The table lists the minimum optical phonon frequency and mean nearest-neighbour distance of 8 crystals of space group P3m1 that contain sulfur, calculated with optB88-vdW in SIESTA 5.4.2.

| crystal | min. optical phonon at Γ (cm⁻¹) | mean nearest-neighbour distance (Å) |
|---|---|---|
| TiSeS | 118 | 2.4816 |
| CdHgS2 | 26 | 2.5856 |
| ZrSeS | 111 | 2.6229 |
| HfSeS | 103 | 2.6001 |
| MoSeS | 140 | 2.4913 |
| Ga3InSe2S2 | 16 | 2.4991 |
| Zn6Te2Se3S | 26 | 2.4725 |
| ZrHfSeS3 | 25 | 2.5860 |

The extremes of minimum optical phonon frequency are 140 cm⁻¹ for MoSeS and 16 cm⁻¹ for Ga3InSe2S2. For these crystals, the minimum optical phonon frequency is not a useful indicator of the mean nearest-neighbour distance.

The calculations do not address whether these crystals can all be made. Some have not been made.